# Density and elastic constant C11 of crystals that contain germanium

The table below lists the density and elastic constant C11 of 11 crystals that contain germanium. I calculated all values with PET-OMat-S in UPET.

```
crystal,density (g/cm³),C11 (GPa)
Zr4Ir7Ge6 (Im-3m),12.76,309.15
Ti3Ta3SiGe2 (P-62m),9.77,288.11
Co6Pt2SiGe3 (P3m1),10.75,256.49
Co4Mo4SiGe3 (P-43m),8.08,254.24
Co3Ni3RuGe (R3),9.16,210.43
Ge3Sn3N8 (R3),5.99,203.81
GeS (rock salt),4.33,160.13
MnNiPdGe (F-43m),8.89,121.76
Si3Ge3P8 (P-6),2.84,85.90
LaYGe4 (P6/mmm),6.24,73.75
CaCdGeSe3 (P-6),4.64,59.94
```

Of all entries, Zr4Ir7Ge6 has the highest density, at 12.76 g/cm³, and Si3Ge3P8 the lowest, at 2.84 g/cm³. On the whole, elastic constant C11 rises with density in this table, though not in every case. Among the exceptions I count LaYGe4 and GeS. Here the crystal with the higher density, LaYGe4 (6.24 g/cm³ against 4.33 g/cm³), has the lower elastic constant C11 (73.75 GPa against 160.13 GPa). The same happens with MnNiPdGe and Ge3Sn3N8. Although the density of MnNiPdGe is higher than that of Ge3Sn3N8 (8.89 g/cm³ and 5.99 g/cm³), the elastic constant C11 of MnNiPdGe is lower: 121.76 GPa compared with 203.81 GPa.